The values in the table come from PBE calculations in VASP and give the mean nearest-neighbour distance and ionisation energy of 14 films that contain gallium.

| crystal | crystal structure | film | mean nearest-neighbour distance (Å) | ionisation energy (eV) |
|---|---|---|---|---|
| GaInO3(100) | C2/m | 6.5 Å | 1.937 | 6.7 |
| Cs2GaAgF6(110) | Fm-3m | 6.4 Å | 2.184 | 6.3 |
| Al5GaN6(10-10) | P31m | 9.4 Å | 1.857 | 5.8 |
| AlGaIn2N4(11-20) | P3m1 | 8.4 Å | 1.955 | 5.4 |
| Al3Ga2As3P2(100) | Imm2 | 6.0 Å | 2.400 | 5.3 |
| Al2Ga3As5(11-20) | R3m | 6.1 Å | 2.472 | 5.1 |
| GaIn4As5(100) | Imm2 | 4.3 Å | 2.555 | 5.1 |
| AlGaIn2As4(010) | Cm | 6.3 Å | 2.529 | 5.1 |
| Ga4InAs5(100) | Imm2 | 6.2 Å | 2.498 | 5.0 |
| GaAs(110) | zinc blende | 8.1 Å | 2.470 | 5.0 |
| GaInSbAs(11-20) | R3m | 6.6 Å | 2.612 | 4.8 |
| Al3Ga2Sb5(11-20) | R3m | 6.6 Å | 2.689 | 4.8 |
| AlGa2Sb3(11-20) | P3m1 | 6.6 Å | 2.688 | 4.7 |
| GaIn2Sb3(010) | Imm2 | 20.7 Å | 2.760 | 4.4 |

Where the mean nearest-neighbour distance is larger, the ionisation energy is mostly lower. The tendency does not hold for GaIn4As5(100) and GaAs(110). With 2.555 Å against 2.470 Å, GaIn4As5(100) has the larger mean nearest-neighbour distance, yet its ionisation energy is higher: 5.1 eV against 5.0 eV. The ionisation energy ranges from 4.4 eV for GaIn2Sb3(010) to 6.7 eV for GaInO3(100).